The table below lists the minimum optical phonon frequency and density of 8 crystals that contain zirconium, all of which were calculated with MACE-MPA-0 in MACE 0.3.16.

| crystal | structure | min. optical phonon at Γ (cm⁻¹) | density (g/cm³) |
|---|---|---|---|
| Zr3GeO8 | Pmmm | -278.8 | 6.00 |
| Zr2MoN3 | Immm | -92.4 | 7.63 |
| ZrHfTi2S8 | Pm | 70.9 | 4.46 |
| ZrCd2SnO6 | P4/mmm | -180.6 | 6.42 |
| ZrHfNb2O8 | C222 | 68.3 | 5.82 |
| Zr3Sn3N8 | R3 | 64.6 | 5.51 |
| ZrO2 | I4_1/amd | 113.1 | 4.55 |
| Zr3HfO8 | Immm | 65.7 | 6.09 |

The minimum optical phonon frequency of ZrO2, 113.1 cm⁻¹, is the highest in the set, whereas that of Zr3GeO8, -278.8 cm⁻¹, is the lowest. The density and the minimum optical phonon frequency broadly move in opposite directions, so that crystals whose density is higher usually have a lower minimum optical phonon frequency.

Not all crystals follow the trend, as Zr2MoN3 and Zr3GeO8 show. The density is higher for Zr2MoN3 (7.63 g/cm³ versus 6.00 g/cm³), but the minimum optical phonon frequency of Zr2MoN3, -92.4 cm⁻¹, is higher than that of Zr3GeO8, -278.8 cm⁻¹. With density values of 6.00 g/cm³ and 6.09 g/cm³, Zr3GeO8 and Zr3HfO8 are nearly equal in this respect, while their minimum optical phonon frequency values, -278.8 cm⁻¹ and 65.7 cm⁻¹, are clearly apart. In the table of phonon frequencies that follows, a negative entry stands for an imaginary frequency. Where such a value occurs, the structure is not stable in the form in which it was computed.